Crystals that contain bismuth compared by densities

The rows hold 6 crystals that contain bismuth. Their densities are calculated values, obtained with PBE in the unnamed plane-wave code. The mean atomic masses need no calculation. The formulas fix them.

```
crystal          structure  density (g/cm³)  mean atomic mass (u)
Ta2Bi2O              P-6m2             12.5                 159.2
B2Bi3                F-43m              9.0                 129.7
Ru3Bi           Cu3Au type             13.0                 128.0
HfBiBr3   cubic perovskite              6.9                 125.4
Bi2Te2O3            P6/mmm              6.1                 103.0
Sr3BiN               Pm-3m              5.6                  97.2
```

Density and mean atomic mass go together, as a rule. A higher density mostly comes with a higher mean atomic mass. Compare Ru3Bi with Ta2Bi2O. The density is 13.0 g/cm³ for Ru3Bi and 12.5 g/cm³ for Ta2Bi2O. The mean atomic mass is 128.0 u and 159.2 u. So Ru3Bi has the higher density and yet the lower mean atomic mass. The density of Ta2Bi2O is below that of Ru3Bi, though Ta2Bi2O has the heavier atoms. Each atom of Ta2Bi2O takes 21.20 Å³, against 16.33 Å³. Since density is mean atomic mass divided by volume per atom, that is the whole reason. Ru3Bi has the highest density in the table, 13.0 g/cm³. Sr3BiN has the lowest density, 5.6 g/cm³.

With PBE, expect volumes a little above measured values and densities a little below.